### Calculated minimum direct gaps for crystals that contain hydrogen

For this exercise we calculated the minimum direct gaps of 12 crystals that contain hydrogen with PBE, using VASP 6.6.1, and collected the results in the table. Before the calculations, all structures were relaxed with a different method, PBEsol. The mean atomic mass is included for comparison. It is taken from the formula and does not depend on the calculations.

| crystal | structure | mean atomic mass (u) | minimum direct gap (eV) |
|---|---|---|---|
| Sr3MgHF7 | Amm2 | 35 | 4.534 |
| Mg3H2Cl4 | I4/mmm | 24 | 3.900 |
| AlH3 | Pnnm | 8 | 3.396 |
| AlH3 | R-3c | 8 | 2.742 |
| Li4HN | I4_1/a | 7 | 2.371 |
| Sr2PH | P3m1 | 52 | 1.619 |
| AgHF2 | R-3m | 37 | 1.536 |
| ZnCdH2F2 | Cmmm | 36 | 1.346 |
| Li2MgZnH6 | Fm-3m | 11 | 1.167 |
| K2MgZnH6 | Fm-3m | 17 | 0.993 |
| Rb2MgZnH6 | Fm-3m | 27 | 0.889 |
| LiTaP3HO10 | C2 | 28 | 0.369 |

Sorting the crystals by mean atomic mass does not bring any order into the minimum direct gap.

Not all of these crystals need be possible to make. The calculations do not settle that question, and some entries exist only on paper.